### Niobium-doped crystals: gap between filled and empty levels and change in volume per atom

Below you will find 9 niobium-doped crystals. Their gap between filled and empty levels and change in volume per atom were computed with LDA in VASP.

| crystal | crystal structure | defect | gap between filled and empty levels (eV) | change in volume (%) |
|---|---|---|---|---|
| SiO2 | P4_2/mnm | Nb-doped, cell of 24 atoms | 0.462 | 6.525 |
| HfTiO4 | P-42_1m | Nb-doped, cell of 24 atoms | 0.000 | 1.809 |
| TiSiO4 | Cmmm | Nb-doped, cell of 24 atoms | 0.000 | 1.736 |
| BaTiO3 | cubic perovskite | Nb-doped, cell of 40 atoms | 0.000 | 1.111 |
| WMoO6 | P4mm | Nb-doped, cell of 32 atoms | 0.000 | 0.962 |
| Ta2O5 | Cmmm | Nb-doped, cell of 28 atoms | 1.971 | -0.086 |
| LaYTa2O8 | P2 | Nb-doped, cell of 24 atoms | 3.602 | -0.200 |
| Hf2AgIrSn2 | R3m | Nb-doped, cell of 24 atoms | 0.000 | -0.335 |
| HfTiMn2O6 | R3 | Nb-doped, cell of 40 atoms | 0.060 | -0.793 |

Sorting by gap between filled and empty levels does not bring any clear order into change in volume per atom for this set. Among these crystals, Nb-doped SiO2 has the largest change in volume per atom (6.525 %) and Nb-doped HfTiMn2O6 the smallest (-0.793 %).